**Table: surface energy and mean nearest-neighbour distance for films with (111) faces**

What follows are 13 films with (111) faces with their surface energy and mean nearest-neighbour distance. Every value comes from our own PET-MAD-S 1.6 calculations in UPET.

| crystal | crystal structure | film | surface energy (J/m²) | mean nearest-neighbour distance (Å) |
|---|---|---|---|---|
| CdF2(111) | fluorite | 12.7 Å | 0.51 | 2.326 |
| SrF2(111) | fluorite | 10.2 Å | 0.44 | 2.486 |
| Cu(111) | fcc | 12.3 Å | 1.59 | 2.511 |
| Cu3Au(111) | Cu3Au type | 4.3 Å | 1.33 | 2.560 |
| Mo(111) | bcc | 8.1 Å | 3.35 | 2.580 |
| BaF2(111) | fluorite | 7.2 Å | 0.37 | 2.624 |
| Cs2TiCl6(111) | Fm-3m | 11.8 Å | 0.08 | 2.625 |
| Au(111) | bcc | 9.4 Å | 0.99 | 2.733 |
| Cs2TeCl6(111) | Fm-3m | 12.5 Å | 0.09 | 2.802 |
| Rb2SbBr6(111) | Fm-3m | 18.4 Å | 0.09 | 2.907 |
| ScIn3(111) | Cu3Au type | 7.7 Å | 0.76 | 3.124 |
| LuIn3(111) | Cu3Au type | 7.8 Å | 0.83 | 3.160 |
| Sc3In(111) | Cu3Au type | 7.7 Å | 1.32 | 3.171 |

No crystal in the table has a mean nearest-neighbour distance above that of Sc3In(111) (3.171 Å) or below that of CdF2(111) (2.326 Å). As far as this table goes, the surface energy and the mean nearest-neighbour distance are not related in any obvious way. Cu3Au(111) and Sc3In(111) have nearly the same surface energy, 1.33 J/m² and 1.32 J/m², but clearly different values of the mean nearest-neighbour distance, 2.560 Å and 3.171 Å.